Results for crystals of space group R3m: transverse speed of sound, longitudinal speed of sound and elastic constant C12

The table that follows gives calculated values of transverse speed of sound, longitudinal speed of sound and elastic constant C12 for 7 crystals of space group R3m. All calculations were run in UPET with PET-OMAD-S.

| crystal | transverse speed of sound (km/s) | longitudinal speed of sound (km/s) | C12 (GPa) |
|---|---|---|---|
| TiRuCN | 3.2 | 7.0 | 205.3 |
| ScAl2InN4 | 4.9 | 8.5 | 151.3 |
| HfSiC2 | 2.7 | 5.7 | 94.3 |
| InAuTe2 | 1.3 | 2.9 | 50.2 |
| GaTlAsP | 2.2 | 3.9 | 38.5 |
| Zn4CdTe5 | 1.9 | 3.6 | 31.6 |
| Tl3BiSe3 | 1.0 | 2.0 | 14.3 |

Broadly speaking, longitudinal speed of sound and elastic constant C12 move together: the crystals whose longitudinal speed of sound is higher mostly show a higher elastic constant C12. A comparison of ScAl2InN4 with TiRuCN runs the other way. With 8.5 km/s against 7.0 km/s, the longitudinal speed of sound of ScAl2InN4 is higher, while its elastic constant C12, 151.3 GPa against 205.3 GPa, is lower.